For 15 crystals that contain oxygen, the table gives bulk modulus, minimum direct gap, effective hole mass and Young's modulus. The values come from PBEsol calculations run in the unnamed code.

| crystal | bulk modulus (GPa) | minimum direct gap (eV) | hole mass (mₑ) | Young's modulus (GPa) |
|---|---|---|---|---|
| ScInCdO4 (R3m) | 146.52 | 1.3 | 2.1 | 101.0 |
| NbBiO4 (Cmmm) | 163.09 | 1.4 | 0.4 | 160.4 |
| TeSO6 (R-3) | 136.69 | 1.5 | 2.3 | 311.9 |
| CaZnO2 (R3m) | 99.92 | 1.6 | 1.4 | 47.3 |
| ScAlBi2O6 (R3) | 151.96 | 1.8 | 1.0 | 146.7 |
| NbGaO4 (I-4m2) | 179.75 | 2.1 | 1.2 | 132.3 |
| Li4TaNb2BiO12 (R3) | 118.23 | 2.1 | 2.5 | 191.3 |
| RbLiTaNbO6 (R3m) | 140.26 | 2.6 | 1.6 | 121.1 |
| ZrCdO3 (R3c) | 174.81 | 2.6 | 2.3 | 177.9 |
| HfTiPb2O6 (R3m) | 139.68 | 2.7 | 0.6 | 102.9 |
| Sr3TeO6 (R-3) | 101.79 | 3.7 | 2.0 | 110.5 |
| SiGe3O8 (C2) | 17.80 | 3.7 | 2.8 | 52.9 |
| Al3InO6 (R3) | 213.50 | 3.7 | 2.1 | 294.6 |
| Si3GeO8 (C2/m) | 275.89 | 3.9 | 1.3 | 456.8 |
| Li7TaO6 (R3) | 99.02 | 4.7 | 1.1 | 150.4 |

Sorting the table by Young's modulus leaves the minimum direct gap without any clear pattern.

Some of these crystals exist only on paper, and calculations like these cannot show which ones can be made.